The following table holds the density and mean nearest-neighbour distance of 18 crystals of two elements. Each value was obtained from a rev-vdW-DF2 calculation in VASP 6.6.1.

| crystal | density (g/cm³) | mean nearest-neighbour distance (Å) |
|---|---|---|
| Bi3Se4 (R-3m) | 7.677 | 2.930 |
| Au3Pt (Cu3Au type) | 19.252 | 2.883 |
| In2Au (antifluorite) | 9.705 | 2.873 |
| PdSn4 (Ccce) | 7.934 | 2.805 |
| In3Se4 (C2/m) | 6.118 | 2.752 |
| PtSb2 (Pa-3) | 10.499 | 2.703 |
| PtRu5 (P-6m2) | 14.015 | 2.625 |
| TaSe2 (Cmcm) | 8.439 | 2.606 |
| RuSe2 (P6_3/mmc) | 7.088 | 2.502 |
| GaSe (P-6m2) | 4.956 | 2.469 |
| WSe3 (P6/mmm) | 5.407 | 2.468 |
| SiGe (zinc blende) | 3.810 | 2.425 |
| GaP (P-6m2) | 3.588 | 2.265 |
| CuO2 (R-3m) | 5.315 | 1.940 |
| WO3 (ReO3 type) | 6.886 | 1.912 |
| BP (Fmm2) | 2.118 | 1.852 |
| GeH (P-3m1) | 3.451 | 1.551 |
| B2O3 (R-3c) | 2.318 | 1.375 |

The density ranges from 2.118 g/cm³ for BP to 19.252 g/cm³ for Au3Pt. The density and the mean nearest-neighbour distance mostly rise together in this table. PtRu5 and Bi3Se4 form an exception. The density of PtRu5 (14.015 g/cm³) is higher than that of Bi3Se4 (7.677 g/cm³). Even so, the mean nearest-neighbour distance of PtRu5 (2.625 Å) is smaller than that of Bi3Se4 (2.930 Å). A mean density of 14.589 g/cm³ holds for the 3 crystals that contain platinum. The rest have a mean of 5.654 g/cm³.